## Results for point defects in crystals that contain aluminium: change in volume per atom, distance to the site's neighbours and substitution energy

This table lists the change in volume per atom, distance to the site's neighbours and substitution energy of 12 point defects in crystals that contain aluminium, as calculated with r2SCAN in the unnamed code.

```
crystal      crystal structure                      defect  change in volume (%)  mean distance to neighbours (Å)  substitution energy (eV)
Al2Ga2AsPN2                 P2  Sb-doped, cell of 32 atoms                 2.485                           2.5086                     2.266
ZnAl2O4                 spinel  As-doped, cell of 56 atoms                 1.804                           2.1151                     7.496
TiAl3               Cu3Au type  Zr-doped, cell of 32 atoms                 1.314                           2.8499                    −0.266
AlRu                 CsCl type  Au-doped, cell of 32 atoms                 1.208                           2.6151                     2.970
Al4Ga2P3N3                P3m1  In-doped, cell of 48 atoms                 1.056                           2.4180                     1.265
AlNi                      R-3m  Li-doped, cell of 32 atoms                 0.889                           2.6321                     0.860
AlPt3                   I4/mcm  Au-doped, cell of 32 atoms                 0.497                           2.7935                     0.610
AlP                zinc blende   V-doped, cell of 54 atoms                 0.164                           2.3868                     1.183
MnAl2FeRh4              P4/mmm  Mg-doped, cell of 32 atoms                 0.139                           2.6249                    −0.055
AlGa7As8                    Pm  Ge-doped, cell of 32 atoms                 0.107                           2.4209                     1.465
Mn3Al10               P6_3/mmc  Si-doped, cell of 26 atoms                −0.503                           2.8063                     0.559
AlIn3BiAs3                Amm2  Se-doped, cell of 32 atoms                −1.123                           2.7016                    −1.392
```

Where the distance to the site's neighbours is larger, the substitution energy tends to be lower. Compared with V-doped AlP, Au-doped AlRu has the larger distance to the site's neighbours (2.6151 Å against 2.3868 Å), yet its substitution energy, at 2.970 eV against 1.183 eV, is higher. The highest substitution energy in the table belongs to As-doped ZnAl2O4 (7.496 eV), the lowest to Se-doped AlIn3BiAs3 (−1.392 eV).